In this experiment 17 crystals that contain potassium were calculated with PBEsol in the unnamed code, and their static permittivity and density are set out below.

```
crystal	structure	static relative permittivity	density (g/cm³)
KCl	rock salt	5.25	2.03
K4BrCl3	Pm-3m	5.54	2.24
KClO3	P2_1/m	5.32	2.34
K4Br3Cl	Pm-3m	5.71	2.63
K2SiF6	Fm-3m	6.07	2.76
KLiSe	P4/nmm	8.38	2.91
K2TiF6	P-3m1	9.91	3.04
K4Br3Cl	Im-3m	10.56	3.04
K2GaInS4	I-4	10.51	3.06
KSrCO3F	P-6m2	13.34	3.08
KBrO3	R3m	6.94	3.31
K2MgZnF6	Fm-3m	8.23	3.60
KLaZnH6	P3m1	25.06	4.26
KNbO3	R3m	43.80	4.65
KLi3PbO4	P-1	10.47	4.97
KAuS	Cmcm	10.41	5.52
CsKTl2O2	P-1	10.79	6.60
```

On the whole, the density is higher where the static permittivity is higher. KSrCO3F and KAuS do not fit the pattern. With 13.34, KSrCO3F has a higher static permittivity than KAuS with 10.41, yet the density of KSrCO3F (3.08 g/cm³) is lower than that of KAuS (5.52 g/cm³).

K2GaInS4 and KAuS have almost the same static permittivity (10.51 and 10.41) but a clearly different density (3.06 g/cm³ and 5.52 g/cm³). KNbO3 shows the highest static permittivity in the table (43.80), KCl the lowest (5.25).